I calculated the density and mean nearest-neighbour distance of 10 crystals that contain silicon with r2SCAN, using VASP, and the table lists the results. Of the quantities listed, only the mean atomic mass is not a calculated value, because it is given by the formula.

| crystal | structure | density (g/cm³) | mean atomic mass (u) | mean nearest-neighbour distance (Å) |
|---|---|---|---|---|
| TiTaSiC | R3m | 8.2 | 67.2 | 2.29 |
| HfSiO4 | R-3m | 8.1 | 45.1 | 1.94 |
| ZrHf2NbSi4 | Pmm2 | 7.8 | 81.7 | 2.66 |
| Hf3Si3N8 | C2 | 7.5 | 52.3 | 1.79 |
| TaSi2Ge2C | Cm | 6.4 | 65.7 | 2.09 |
| ZrTiV2Si4 | Pm | 5.0 | 44.2 | 2.47 |
| SiGe3 | Imm2 | 4.6 | 61.5 | 2.41 |
| Si3SnC4 | Cm | 4.3 | 31.4 | 1.85 |
| Ba3Al2Si2 | Immm | 3.9 | 74.6 | 2.97 |
| TiSiO4 | Cc | 1.9 | 23.3 | 1.65 |

No crystal here exceeds the mean nearest-neighbour distance of Ba3Al2Si2, which is 2.97 Å, and none falls below that of TiSiO4, which is 1.65 Å. I see a general tendency for the mean atomic mass to be higher in crystals whose mean nearest-neighbour distance is larger. The mean atomic mass of ZrTiV2Si4 is lower than that of TaSi2Ge2C (44.2 u against 65.7 u), even though ZrTiV2Si4 has the larger mean nearest-neighbour distance (2.47 Å against 2.09 Å).